# Films that contain iron: maximum atomic spin moment and work function

Using PBEsol in VASP 6.6.1, the maximum atomic spin moment and work function were calculated for 11 films that contain iron, and these values make up the table below. The crystal structures used here had already been relaxed with PBE before these calculations were carried out.

\begin{tabular}{lrrrr}
\hline
crystal & crystal structure & film & max. spin moment of an atom (μB) & work function (eV) \\
\hline
FeRh2(001) & – & 12 Å, Fe at the surface & 3.00 & 4.32 \\
Fe2As(100) & P4/nmm & 9.2 Å & 2.64 & 4.64 \\
Sr2FeO4(001) & – & 12 Å, Sr at the surface & 2.75 & 2.60 \\
MnFeCo2(010) & Immm & 8.1 Å & 3.44 & 4.85 \\
Fe2CuAuBi2(001) & – & 8 Å, Bi at the surface & 2.72 & 3.90 \\
SrFePbO4(001) & – & 12 Å, Pb at the surface & 2.68 & 3.72 \\
Fe2CoNi(001) & Cmcm & 6.2 Å & 2.92 & 4.86 \\
FeCoB2(100) & Pmn2\_1 & 9.0 Å & 2.06 & 5.11 \\
FeCuSe2(11-20) & P3m1 & 3.9 Å & 2.78 & 5.15 \\
LiFeAs(100) & P4/nmm & 7.6 Å & 2.12 & 4.19 \\
SrMgFeO4(001) & – & 12 Å, Mg at the surface & 2.60 & 4.72 \\
\hline
\end{tabular}

Of all the crystals in the table, MnFeCo2(010) has the largest maximum atomic spin moment at 3.44 μB, while FeCoB2(100) has the smallest maximum atomic spin moment at 2.06 μB. Knowing the work function of a crystal in this table does not give a clear indication of its maximum atomic spin moment. The crystals FeCoB2(100) and FeCuSe2(11-20) show that a similar work function does not mean a similar maximum atomic spin moment, since their work function values are 5.11 eV and 5.15 eV but their maximum atomic spin moment values are 2.06 μB and 2.78 μB.